**Table of longitudinal speed of sound, Poisson's ratio and lattice parameter a for crystals with the zinc-blende structure**

Below are longitudinal speed of sound, Poisson's ratio and lattice parameter a for 6 crystals with the zinc-blende structure. They come from calculations with LDA, carried out in CP2K 2026.2.

```
crystal  longitudinal speed of sound (km/s)  Poisson's ratio  a (Å)
GaBi                                    3.2            0.274  6.255
HgSe                                    3.1            0.380  6.084
InAs                                    4.1            0.299  6.047
CdSe                                    3.7            0.366  6.039
GeSn                                    4.2            0.228  6.019
InP                                     4.9            0.294  5.840
```

The largest lattice parameter a in the table belongs to GaBi (6.255 Å), the smallest to InP (5.840 Å). There is a tendency for the lattice parameter a to go down as the longitudinal speed of sound goes up, with some exceptions. The tendency does not hold for GaBi and HgSe. Although GaBi has the higher longitudinal speed of sound, 3.2 km/s compared with 3.1 km/s, its lattice parameter a of 6.255 Å is larger than the 6.084 Å of HgSe.